Band gap and electron affinity for a set of single layers

Each row holds one of 10 single layers, together with its band gap and electron affinity. The values come from LDA calculations run in SIESTA. For the crystal structures, a prior relaxation with r2SCAN+rVV10 was used.

| crystal | band gap (eV) | electron affinity (eV) |
|---|---|---|
| Ge2Sb2Se5 | 0.609 | 4.911 |
| Ge2Sb2S5 | 0.612 | 5.012 |
| SnBiSbTe4 | 0.740 | 4.494 |
| WTe2 | 1.079 | 3.883 |
| WMoTe4 | 1.079 | 4.083 |
| Ag2WSe4 | 1.149 | 4.215 |
| MoSe2 | 1.486 | 4.199 |
| TiGeO3 | 1.707 | 4.180 |
| MgH2O2 | 3.899 | 0.842 |
| B2O3 | 5.092 | 2.579 |

As a tendency, band gap drops as electron affinity grows. Entries with a larger electron affinity generally show a smaller band gap. Not every pair follows this. MoSe2 has a larger electron affinity than WTe2, 4.199 eV against 3.883 eV, yet its band gap is larger: 1.486 eV against 1.079 eV. At the top end of the electron affinity range stands Ge2Sb2S5 with 5.012 eV. The bottom end is MgH2O2 with 0.842 eV. Of the entries, 3 contain oxygen. Their mean electron affinity is 2.534 eV, while the remaining crystals average 4.400 eV.